Crystals that contain nitrogen: elastic constant C33 and bulk modulus

For 14 crystals that contain nitrogen, this entry gives elastic constant C33 and bulk modulus as obtained from PBE calculations in the unnamed code.

| crystal | structure | C33 (GPa) | bulk modulus (GPa) |
|---|---|---|---|
| TaN | NiAs type | 634.13 | 337.2 |
| Sc3InN4 | I4/mmm | 323.11 | 187.7 |
| TaW2N3 | P-6m2 | 693.75 | 360.9 |
| Si2PbN4 | I-42d | 180.68 | 169.4 |
| In3AsN2 | I-4m2 | 100.70 | 86.2 |
| Sc3AlN4 | I4/mmm | 394.44 | 204.8 |
| GeSn2N4 | I-42d | 140.48 | 85.2 |
| Ga4P3N | R3m | 186.93 | 85.3 |
| Sc3AlGaN5 | R3m | 440.30 | 207.7 |
| MgGeN2 | R3m | 284.80 | 128.1 |
| Y2ScGaN4 | R-3m | 343.88 | 172.2 |
| Zr3Hf2N5 | R-3m | 416.24 | 254.3 |
| Si3Ge3N8 | R-3m | 601.15 | 254.8 |
| Al6As3P2N | P31m | 175.47 | 83.5 |

The elastic constant C33 ranges from 100.70 GPa for In3AsN2 to 693.75 GPa for TaW2N3. The elastic constant C33 and the bulk modulus mostly rise together in this table. Against the trend, Al6As3P2N combines a higher elastic constant C33 than In3AsN2 (175.47 GPa versus 100.70 GPa) with a lower bulk modulus (83.5 GPa versus 86.2 GPa).